The table below gives calculated values of the Young's modulus and mean nearest-neighbour distance for 10 crystals of space group R-3m that contain tungsten. All calculations used EAM as implemented in LAMMPS.

| crystal | Young's modulus (GPa) | mean nearest-neighbour distance (Å) |
|---|---|---|
| AgW3 | 293 | 2.751 |
| TaW3 | 340 | 2.763 |
| TiW4 | 323 | 2.736 |
| ZrTaW2Mo4 | 276 | 2.746 |
| W2Mo5 | 347 | 2.725 |
| Ta2Ag3W3 | 226 | 2.803 |
| Ta2W4Mo | 314 | 2.732 |
| TiTaW2Mo4 | 284 | 2.751 |
| TaW6Mo | 362 | 2.753 |
| Co3AgW2 | 213 | 2.584 |

Within this set, the mean nearest-neighbour distance shows no evident dependence on the Young's modulus. The mean nearest-neighbour distance ranges from 2.584 Å for Co3AgW2 to 2.803 Å for Ta2Ag3W3.